A table of density of states near the Fermi level, mean nearest-neighbour distance and band gap for crystals of space group P-42_1m

The following table gives 6 crystals of space group P-42_1m together with their density of states near the Fermi level, mean nearest-neighbour distance and band gap, as obtained from PBEsol calculations run in VASP.

| crystal | DOS within 0.2 eV of the Fermi level (states/eV per atom) | mean nearest-neighbour distance (Å) | band gap (eV) |
|---|---|---|---|
| Ag3Se2 | 0.85 | 2.6095 | 0.000 |
| Cu3Se2 | 0.81 | 2.4195 | 0.000 |
| Au3Se2 | 0.71 | 2.5805 | 0.000 |
| Cr3SiP | 0.63 | 2.2531 | 0.000 |
| Cr3GeP | 0.61 | 2.2715 | 0.000 |
| Sb3Se2 | 0.37 | 2.6362 | 0.000 |

At one end of the range is Sb3Se2, whose mean nearest-neighbour distance is largest in the table at 2.6362 Å, and at the other end is Cr3SiP, whose mean nearest-neighbour distance is smallest, at 2.2531 Å. In this table the mean nearest-neighbour distance and the density of states near the Fermi level show no clear relation to each other. The series Cu3Se2 2.4195 Å, Ag3Se2 2.6095 Å, Au3Se2 2.5805 Å shows no steady group trend: as the element that changes moves down its group, the mean nearest-neighbour distance goes up at some steps and down at others.